## Lattice parameter c and volume per atom of crystals of space group Pmm2 that contain selenium

This page collects lattice parameter c and volume per atom for 8 crystals of space group Pmm2 that contain selenium. All values come from optB88-vdW calculations in CP2K 2026.2.

| crystal | c (Å) | volume per atom (Å³) |
|---|---|---|
| TaW2MoSe8 | 5.86 | 21.83 |
| VMo3Se8 | 5.82 | 21.33 |
| WMo3Se8 | 5.80 | 21.43 |
| Nb2WMoSe8 | 5.93 | 22.34 |
| ReMo3Se8 | 5.80 | 21.32 |
| NbW3Se8 | 5.86 | 21.84 |
| TaNbWMoSe8 | 5.93 | 22.32 |
| TiWMo2Se8 | 5.88 | 21.67 |

Nb2WMoSe8 shows the largest volume per atom in the table, at 22.34 Å³, while ReMo3Se8 has the smallest, at 21.32 Å³. Crystals with a larger volume per atom mostly have a larger lattice parameter c as well. Compare NbW3Se8 with TiWMo2Se8: NbW3Se8 has the larger volume per atom, 21.84 Å³ against 21.67 Å³, while its lattice parameter c of 5.86 Å is smaller than the 5.88 Å of TiWMo2Se8. Averaging the volume per atom gives 22.17 Å³ over the 3 crystals that contain niobium and 21.52 Å³ over the others. Calculations of this kind do not show whether all of these crystals can be made, and some of them exist only on paper.